## Table of maximum zone-centre phonon frequency without LO shift and lattice parameter a for crystals of the CdI2 type

The data set covers 7 crystals of the CdI2 type. Their maximum zone-centre phonon frequency without LO shift and lattice parameter a are computed values, from vdW-DF-C09 calculations run in SIESTA 5.4.2.

| crystal | max. phonon at Γ, no LO shift (cm⁻¹) | a (Å) |
|---|---|---|
| VS2 | 441.44 | 3.155 |
| NbS2 | 401.98 | 3.327 |
| TaS2 | 375.47 | 3.330 |
| VTe2 | 263.01 | 3.645 |
| GeSe2 | 276.40 | 3.663 |
| PtSe2 | 219.42 | 3.759 |
| SiTe2 | 301.24 | 3.799 |

There is a broad tendency for a higher maximum zone-centre phonon frequency without LO shift to go with a smaller lattice parameter a. The trend does not hold for SiTe2 and VTe2. Although SiTe2 has the higher maximum zone-centre phonon frequency without LO shift of the two (301.24 cm⁻¹ versus 263.01 cm⁻¹), its lattice parameter a of 3.799 Å is larger than that of VTe2 (3.645 Å). Along VS2 441.44 cm⁻¹, NbS2 401.98 cm⁻¹, TaS2 375.47 cm⁻¹, where one element is swapped for its heavier group neighbour at each step, the maximum zone-centre phonon frequency without LO shift falls steadily.